For 10 crystals of space group Fmm2 that contain oxygen, the maximum atomic spin moment and band gap on the k-point mesh were calculated with PBE+U using VASP 6.6.1, and the results are given below. Gaps under 0.1 eV are given as zero.

```
crystal	max. spin moment of an atom (μB)	gap on the k-point mesh (eV)
Sr4Co6SO16	2.94	1.17
Ba4V6MoO16	1.83	1.38
Ca4Ni6MoO16	2.06	1.75
Sr4Ni6MoO16	2.04	1.80
Sr2VMoO6	1.76	0.62
Ba4Ni6MoO16	2.04	1.58
Fe6Pb4O13	4.19	2.00
Ca4ScV2O9	1.45	0.00
Ca4Ni6WO16	2.07	1.82
Sr4V2AgO9	0.65	0.00
```

When one element is exchanged for the next heavier member of its group, as in Ca4Ni6MoO16 1.75 eV, Sr4Ni6MoO16 1.80 eV, Ba4Ni6MoO16 1.58 eV, the band gap on the k-point mesh increases at some steps and decreases at others. A tendency is seen for the band gap on the k-point mesh to be larger where the maximum atomic spin moment is larger.

One deviation is found for Sr4Co6SO16 and Sr4Ni6MoO16. The maximum atomic spin moment is 2.94 μB for Sr4Co6SO16 and 2.04 μB for Sr4Ni6MoO16, while the band gap on the k-point mesh is 1.17 eV and 1.80 eV, so the band gap on the k-point mesh of Sr4Co6SO16 is smaller despite its larger maximum atomic spin moment. The 4 crystals that contain vanadium have a mean band gap on the k-point mesh of 0.50 eV, the remaining ones a mean of 1.69 eV.